## Band gaps of crystals that contain sulfur

The table lists band gaps for 8 crystals that contain sulfur, calculated with HSE06 in VASP. Atomic positions and cells were first relaxed with r2SCAN. Mean atomic masses come from the formulas, not from the calculations.

| crystal | band gap (eV) | mean atomic mass (u) |
|---|---|---|
| CdHg3S4 (Pm-3m) | 0.00 | 105.30 |
| In2TeS (P4/mmm) | 0.00 | 97.32 |
| Cd5Se4S (R3m) | 1.54 | 91.00 |
| W2MoS9 (Cmmm) | 0.00 | 62.68 |
| Cu3AsS4 (P-43m) | 0.00 | 49.23 |
| LuScB2S6 (R-3) | 2.75 | 43.39 |
| Li2YScS4 (C2/m) | 2.68 | 34.50 |
| Li2Al2SeS3 (C2) | 4.38 | 30.37 |

Crystals with a higher mean atomic mass mostly have a smaller band gap. The trend fails for Cd5Se4S against Cu3AsS4. Mean atomic mass: 91.00 u and 49.23 u. Band gap: 1.54 eV and 0.00 eV. So Cd5Se4S has the higher mean atomic mass, yet its band gap is larger.

Whether each of these crystals can be made is beyond what these calculations show. Some are known only on paper.